Calculations were carried out with the unnamed plane-wave code at the r2SCAN level for 6 crystals that contain boron. The c-axis phonon-limited resistivity at 300 K, c-axis product of resistivity and mean free path and electron–phonon coupling constant obtained are listed below. The mean atomic mass is not a result of the calculations but follows directly from the chemical formula.

| crystal | structure | c-axis phonon-limited resistivity at 300 K (μΩ cm) | c-axis product of resistivity and mean free path (×10⁻¹⁶ Ω m²) | electron–phonon coupling λ | mean atomic mass (u) |
|---|---|---|---|---|---|
| AlB2 | P6/mmm | 3.6 | 6.742 | 0.48 | 16.20 |
| ScB2 | P6/mmm | 9.4 | 12.079 | 0.32 | 22.19 |
| NbB2 | I4_1/amd | 10.0 | 6.718 | 0.69 | 38.18 |
| TaB2 | I4_1/amd | 9.8 | 6.684 | 0.76 | 67.52 |
| OsB2 | P6_3/mmc | 28.7 | 10.855 | 0.66 | 70.62 |
| WMoB | P3m1 | 8.8 | 7.807 | 0.35 | 96.87 |

Where the c-axis product of resistivity and mean free path is larger, the electron–phonon coupling constant is mostly smaller. OsB2 goes against this: its c-axis product of resistivity and mean free path is larger than that of AlB2 (10.855 ×10⁻¹⁶ Ω m² against 6.742 ×10⁻¹⁶ Ω m²), yet its electron–phonon coupling constant is larger (0.66 against 0.48). The electron–phonon coupling constant ranges from 0.32 for ScB2 to 0.76 for TaB2. The c-axis product of resistivity and mean free path of AlB2, 6.742 ×10⁻¹⁶ Ω m², is close to that of TaB2, 6.684 ×10⁻¹⁶ Ω m². The electron–phonon coupling constant, however, is 0.48 for AlB2 and 0.76 for TaB2.